For 15 point defects in crystals that contain selenium, the distance to the site's neighbours and change in volume per atom below were calculated with PET-OMAD-S+D3(BJ) in UPET.

| crystal | crystal structure | defect | mean distance to neighbours (Å) | change in volume (%) |
|---|---|---|---|---|
| ZnCd3Se4 | P-43m | In-doped, cell of 32 atoms | 2.60 | 2.044 |
| Sb2Se3 | R-3m | I-doped, cell of 35 atoms | 3.15 | 1.800 |
| MoSeS | P6_3mc | 12.5% I, +1.5% biaxial strain in the (0001) plane | 2.72 | 1.128 |
| Zn3Cd2Se4S | R3m | In-doped, cell of 40 atoms | 2.50 | 0.351 |
| Hg2TeSe | R3m | In-doped, cell of 28 atoms | 2.68 | 0.346 |
| Mg2SeS | R3m | Cl-doped, cell of 32 atoms | 2.60 | 0.168 |
| Sb2Te2Se | C2/m | Cl-doped, cell of 30 atoms | 3.11 | −0.099 |
| Bi2Sb2Te5Se | R3m | 16.7% Pb | 3.13 | −0.130 |
| Bi4Se3 | R-3m | Sb-doped, cell of 28 atoms | 2.89 | −0.568 |
| WMo2Se6 | Cm | S-doped, cell of 27 atoms | 2.39 | −0.648 |
| WSeS | P3m1 | 25% As | 2.57 | −1.179 |
| BiSbTeSe2 | P2/m | 12.5% P | 2.69 | −2.127 |
| HfSe2 | CdI2 type | 25% P, −3% biaxial strain in the (0001) plane | 2.56 | −2.784 |
| Sb2TeSeS | P2/m | 25% Hg | 2.87 | −3.498 |
| Sb4Te5Se | Pm | 20% P | 2.84 | −7.258 |

The largest change in volume per atom belongs to In-doped ZnCd3Se4, the smallest to Sb4Te5Se with 20% P. Across these entries, change in volume per atom and distance to the site's neighbours vary without a clear connection. Mean change in volume per atom: −2.128 % for the 6 crystals that contain tellurium, 0.035 % for the rest.